The table lists volume per atom and electron mean free path at 300 K for 10 crystals that contain silicon. All values were calculated with PBEsol in the unnamed plane-wave code.

| crystal | structure | volume per atom (Å³) | electron mean free path at 300 K (nm) |
|---|---|---|---|
| ZrTiSi4 | Amm2 | 15.12 | 14.8 |
| WMoSiGe | P3m1 | 15.07 | 12.4 |
| TaSi2 | I4/mmm | 14.40 | 13.7 |
| ZrTaVSi6 | P2 | 14.34 | 14.2 |
| Nb2CuSi2 | Immm | 14.32 | 6.3 |
| TiTa2Si6 | C222 | 14.13 | 20.8 |
| NbMoSi4 | C2/m | 13.86 | 11.3 |
| W2MoSi6 | Fmmm | 13.33 | 40.7 |
| TaSiC2 | P3m1 | 12.15 | 2.4 |
| Cu7Si | Fm-3m | 11.41 | 19.3 |

No clear trend links the electron mean free path at 300 K to the volume per atom here. The electron mean free path at 300 K spans from 2.4 nm for TaSiC2 to 40.7 nm for W2MoSi6.